# Point defects in crystals that contain osmium: calculated change in volume per atom, distance to the site's neighbours and density of states near the Fermi level

The following table gives calculated values of change in volume per atom, distance to the site's neighbours and density of states near the Fermi level for 10 point defects in crystals that contain osmium. The calculations were carried out in the unnamed code at the PBEsol level.

| crystal | crystal structure | defect | change in volume (%) | mean distance to neighbours (Å) | DOS within 0.4 eV of the Fermi level (states/eV per atom) |
|---|---|---|---|---|---|
| Li2NbOsO6 | R-3 | Te-doped, cell of 40 atoms | 0.1 | 1.9342 | 0.3 |
| ThOs2B2 | Fddd | 25% Ir | -0.1 | 2.1390 | 0.4 |
| ThOs2Si2 | I4/mmm | Ru-doped, cell of 25 atoms | -0.1 | 2.3888 | 0.5 |
| LiOsO3 | R-3c | In-doped, cell of 40 atoms | 2.5 | 2.0379 | 0.5 |
| LuOs3B2 | P6/mmm | Pt-doped, cell of 36 atoms | 0.3 | 2.2123 | 0.5 |
| CsOs2O6 | Fd-3m | H-doped, cell of 36 atoms | -0.4 | 1.8772 | 0.5 |
| Os | hcp | 6.25% Ag, +1.5% biaxial strain in the (0001) plane | 0.6 | 2.7632 | 0.7 |
| ZrOs2 | P6_3/mmc | W-doped, cell of 36 atoms | -0.7 | 3.0318 | 0.9 |
| ScOs2 | P6_3/mmc | Ti-doped, cell of 36 atoms | -0.4 | 3.0379 | 0.9 |
| OsMo3 | Pm-3n | Fe-doped, cell of 32 atoms | -0.6 | 2.7289 | 1.0 |

At the upper end of the distance to the site's neighbours values stands Ti-doped ScOs2 with 3.0379 Å, and at the lower end stands H-doped CsOs2O6 with 1.8772 Å. The density of states near the Fermi level and the distance to the site's neighbours broadly rise together: crystals whose density of states near the Fermi level is higher usually also have a larger distance to the site's neighbours. An exception to the trend appears when H-doped CsOs2O6 is compared with ThOs2B2 with 25% Ir. The density of states near the Fermi level of H-doped CsOs2O6, 0.5 states/eV per atom, is higher than that of ThOs2B2 with 25% Ir, 0.4 states/eV per atom, and still its distance to the site's neighbours is smaller, 1.8772 Å against 2.1390 Å.